## Calculated density and lattice parameter b of crystals of space group Pbca

For 6 crystals of space group Pbca, we calculated the density and lattice parameter b with LDA, using VASP 6.6.1. The results are collected in the table below.

```json
[
  {"crystal": "ZnSb", "density (g/cm³)": 6.71, "b (Å)": 7.588},
  {"crystal": "CdSb", "density (g/cm³)": 7.05, "b (Å)": 8.158},
  {"crystal": "MgSb", "density (g/cm³)": 4.44, "b (Å)": 8.396},
  {"crystal": "HgSb", "density (g/cm³)": 9.56, "b (Å)": 8.102},
  {"crystal": "PdS2", "density (g/cm³)": 5.37, "b (Å)": 5.529},
  {"crystal": "SnSe2", "density (g/cm³)": 5.66, "b (Å)": 6.810}
]
```

The density ranges from 4.44 g/cm³ for MgSb to 9.56 g/cm³ for HgSb. The lattice parameter b does not follow the density in any clear way in this set. For ZnSb 6.71 g/cm³, CdSb 7.05 g/cm³, HgSb 9.56 g/cm³, where one element moves down a group, the density rises at every step.